## Table of substitution energy and density of states near the Fermi level for point defects in crystals that contain cobalt

For 10 point defects in crystals that contain cobalt, the substitution energy and density of states near the Fermi level given below were calculated with PBE using VASP.

| crystal | crystal structure | defect | substitution energy (eV) | DOS within 0.4 eV of the Fermi level (states/eV per atom) |
|---|---|---|---|---|
| CoPtSi4 | R-3m | Ni-doped, cell of 24 atoms | 0.45 | 0.2 |
| CoNiSi4 | R-3m | Ge-doped, cell of 24 atoms | 0.72 | 0.2 |
| CoPtSi2 | Pmc2_1 | Fe-doped, cell of 32 atoms | 0.29 | 0.3 |
| TiCoNiSi6 | P3m1 | Ge-doped, cell of 36 atoms | 0.61 | 0.3 |
| YGa5Co | P4/mmm | Ca-doped, cell of 28 atoms | 0.96 | 0.3 |
| CoPdO2 | R-3m | Fe-doped, cell of 28 atoms | -0.09 | 0.4 |
| Zr4Co7Ge6 | Im-3m | Hf-doped, cell of 34 atoms | 0.11 | 0.5 |
| CaCoAgAs2 | I-4m2 | Ni-doped, cell of 30 atoms | -0.53 | 0.7 |
| V3Co | Pm-3n | Mn-doped, cell of 32 atoms | 0.10 | 1.0 |
| TaCo2 | cubic Laves | Fe-doped, cell of 24 atoms | 0.00 | 1.4 |

- The substitution energy ranges from -0.53 eV for Ni-doped CaCoAgAs2 to 0.96 eV for Ca-doped YGa5Co.
- On the whole, the substitution energy falls as the density of states near the Fermi level rises, though the trend admits exceptions.
- Take Ca-doped YGa5Co and Ni-doped CoPtSi4. The density of states near the Fermi level of Ca-doped YGa5Co is higher, 0.3 states/eV per atom against 0.2 states/eV per atom, but its substitution energy, 0.96 eV, is higher than that of Ni-doped CoPtSi4, 0.45 eV.
- The mean substitution energy is 0.52 eV for the 4 crystals that contain silicon and 0.09 eV for all other crystals in the table.

The defects considered carry no charge, and the reference for their energies is exchange of atoms with the pure elements.